# Elastic constant C12 and Young's modulus of crystals of space group P-3m1

We run PET-OMAD-S calculations in UPET on 15 crystals of space group P-3m1 and collect their elastic constant C12 and Young's modulus in the table below.

```
crystal    C12 (GPa)  Young's modulus (GPa)
Ta3WN4         201.7                    537
Ti2VCN2        155.6                    415
TiTa5C6        167.5                    407
Hf2TiN3        126.2                    373
ReW2O9         120.2                    317
Al2CuRu3       150.8                    235
Ta4V6SiGe      135.1                    205
YGa2N3         139.8                    202
LaAl2N3        138.4                    164
CaZn2P2         39.5                    111
Lu2ScZn9        47.2                     88
CaCd2P2         45.8                     88
ZnPb2Te2S       39.8                     57
ZnSn2Se3        43.5                     55
BaCd2Sb2        26.3                     35
```

When the elastic constant C12 goes up, the Young's modulus mostly goes up with it. Compare YGa2N3 with Hf2TiN3. With 139.8 GPa against 126.2 GPa, YGa2N3 has the higher elastic constant C12, yet its Young's modulus of 202 GPa comes out lower than the 373 GPa we find for Hf2TiN3. Another pair that doesn't fit is LaAl2N3 and ReW2O9. If you put their numbers side by side, the elastic constant C12 is 138.4 GPa for LaAl2N3 and 120.2 GPa for ReW2O9, so LaAl2N3 has the higher elastic constant C12. The Young's modulus, though, is 164 GPa for LaAl2N3 and 317 GPa for ReW2O9, which makes it lower for LaAl2N3. Ta3WN4 has the highest Young's modulus in the table, 537 GPa, and BaCd2Sb2 has the lowest, 35 GPa. We get a mean Young's modulus of 398 GPa for the 3 crystals that contain titanium and 174 GPa for all the others.